Survey of effective hole mass, band gap and effective electron mass across crystals of three elements

The effective hole mass, band gap and effective electron mass tabulated here were calculated for 12 crystals of three elements. The calculations used optB88-vdW and were run in SIESTA. Structural relaxation was carried out separately, with PBE, before the present calculations were run. Unlike the other columns, the mean atomic mass is taken from the formula rather than from the calculations.

```
crystal   structure  hole mass (mₑ)  mean atomic mass (u)  band gap (eV)  electron mass (mₑ)
ZnCd4Te5       Imm2             0.1                 115.3           0.57                0.05
AlIn5P6          Pm             0.2                  65.6           0.83                0.07
ScIn5N6        Pmm2             0.2                  58.6           0.31                0.09
Ga4InN5         R3m             0.4                  46.4           0.63                0.10
Sc4In3N7       C2/m             0.5                  44.5           1.41                0.90
LiGaS2        I-42d             0.6                  35.2           2.82                0.34
ZnSiN2          R3m             0.6                  30.4           0.77                0.22
Al5GaN6        P31m             0.6                  24.1           3.82                0.30
LiInS2          R3m             0.8                  46.5           0.61                0.18
LiGaS2          R3m             0.8                  35.2           0.63                0.19
Si2TeS3          C2             1.8                  46.7           2.20                0.52
Al3InO6          R3             2.4                  29.2           3.53                0.36
```

The effective electron mass ranges from 0.05 mₑ for ZnCd4Te5 up to 0.90 mₑ for Sc4In3N7. Taken as a whole, the table suggests that a larger band gap usually accompanies a larger effective electron mass.

Sc4In3N7 and Al5GaN6 illustrate an exception: the effective electron mass of Sc4In3N7 (0.90 mₑ) is larger than that of Al5GaN6 (0.30 mₑ), but the band gap of Sc4In3N7 (1.41 eV) is smaller than that of Al5GaN6 (3.82 eV). Likewise, LiInS2 has a larger effective electron mass than AlIn5P6 (0.18 mₑ and 0.07 mₑ respectively), whereas its band gap, at 0.61 eV, is smaller than that of AlIn5P6, at 0.83 eV.